This entry holds the work function and density of states near the Fermi level of 11 films with (010) faces that contain tungsten, as calculated with PBEsol in SIESTA. Before these calculations, all structures were relaxed with PBE.

| crystal | crystal structure | film | work function (eV) | DOS within 0.2 eV of the Fermi level (states/eV per atom) |
|---|---|---|---|---|
| WMo(010) | Cmmm | 13.5 Å | 4.45 | 0.684 |
| Nb2WMo2(010) | Fmm2 | 6.8 Å | 4.37 | 1.018 |
| TiW5(010) | Cmmm | 20.2 Å | 4.71 | 0.581 |
| W2MoSi3Ge3(010) | Cm | 4.6 Å | 4.52 | 0.593 |
| WMoSi4(010) | Cmmm | 3.9 Å | 4.48 | 1.110 |
| W3Si5Ge(010) | Fmm2 | 20.7 Å | 4.31 | 0.369 |
| TiW(010) | Cmmm | 6.8 Å | 4.27 | 1.591 |
| NbW2Mo3(010) | Amm2 | 9.0 Å | 4.36 | 0.757 |
| Nb2WCN2(010) | Amm2 | 17.7 Å | 3.49 | 0.283 |
| W3Mo2(010) | Fmmm | 9.0 Å | 4.51 | 0.852 |
| Nb2WMo(010) | Cmm2 | 4.6 Å | 4.19 | 1.239 |

In this table I see no clear relation between density of states near the Fermi level and work function. TiW5(010) has the largest work function here, at 4.71 eV, and Nb2WCN2(010) the smallest, at 3.49 eV. For the 4 entries that contain niobium, the mean work function is 4.10 eV. The remaining entries give 4.46 eV.